# Crystals of the Cu3Au type: calculated Fermi velocity and volume per atom

Here we gather the calculated Fermi velocity and volume per atom of 12 crystals of the Cu3Au type. Every value was obtained with LDA using Quantum ESPRESSO.

| crystal | mean Fermi velocity (×10⁵ m/s) | volume per atom (Å³) |
|---|---|---|
| Ni3Ge | 1.495 | 10.61 |
| Ni3Si | 1.550 | 10.08 |
| Ni3Sn | 1.577 | 12.04 |
| VPd3 | 2.262 | 13.80 |
| TaCo3 | 2.665 | 11.17 |
| La3Sn | 3.409 | 29.32 |
| ZrHg3 | 4.014 | 20.17 |
| ZnPt3 | 4.605 | 14.20 |
| LiPt3 | 5.275 | 13.69 |
| ZrAl3 | 7.556 | 16.45 |
| AgAu3 | 9.415 | 16.38 |
| Au3Pd | 9.431 | 15.89 |

Crystals with a higher Fermi velocity tend to have a larger volume per atom as well, although this is a tendency rather than a strict rule. Au3Pd and La3Sn run against this tendency. Au3Pd has the higher Fermi velocity (9.431 ×10⁵ m/s against 3.409 ×10⁵ m/s), while its volume per atom of 15.89 Å³ is smaller than the 29.32 Å³ of La3Sn. Among the crystals in the table, 3 contain nickel. Their mean volume per atom is 10.91 Å³, whereas the mean for the others is 16.79 Å³. As a rule, LDA gives volumes a little smaller than those measured, and the densities are correspondingly a little too high.